For 18 crystals of space group P-4m2, the Debye temperature and minimum optical phonon frequency were calculated with PBE in the unnamed plane-wave code, and the results are collected in the table. Unlike the other columns, the mean atomic mass is not calculated but taken from the formula of each crystal.

| crystal | mean atomic mass (u) | elastic Debye temperature (K) | min. optical phonon at Γ (cm⁻¹) |
|---|---|---|---|
| InAuSb2 | 139 | 102.7 | 35 |
| MgZn2HgTe4 | 108 | 180.4 | 27 |
| GaInSb2 | 107 | 212.4 | 44 |
| Ge3Pb | 106 | 217.6 | 43 |
| MgZn2CdTe4 | 97 | 190.7 | 36 |
| InBSb2 | 92 | 235.7 | 42 |
| GaAlSb2 | 85 | 264.7 | 59 |
| In2AsP | 84 | 257.2 | 58 |
| GaInAs2 | 84 | 269.8 | 60 |
| In2PN | 69 | 309.4 | 85 |
| Ga3AlAs4 | 67 | 337.9 | 66 |
| Al2SbAs | 63 | 324.6 | 79 |
| TaSiC2 | 58 | 406.5 | 193 |
| GaInN2 | 53 | 463.3 | 144 |
| ZnCuO2 | 40 | 334.1 | 106 |
| GaAlP2 | 40 | 472.4 | 123 |
| Li2MnCoP2 | 32 | 493.2 | 232 |
| MgZnO2 | 30 | 472.4 | 180 |

As a rule, a higher Debye temperature goes with a lower mean atomic mass, though the pattern is not strict. The trend does not hold everywhere. Compared with ZnCuO2, TaSiC2 has a higher Debye temperature (406.5 K against 334.1 K), but its mean atomic mass is higher (58 u against 40 u). The highest Debye temperature in the table belongs to Li2MnCoP2 (493.2 K), the lowest to InAuSb2 (102.7 K). The 5 crystals that contain antimony have a mean Debye temperature of 228.0 K, compared with 338.8 K for the others.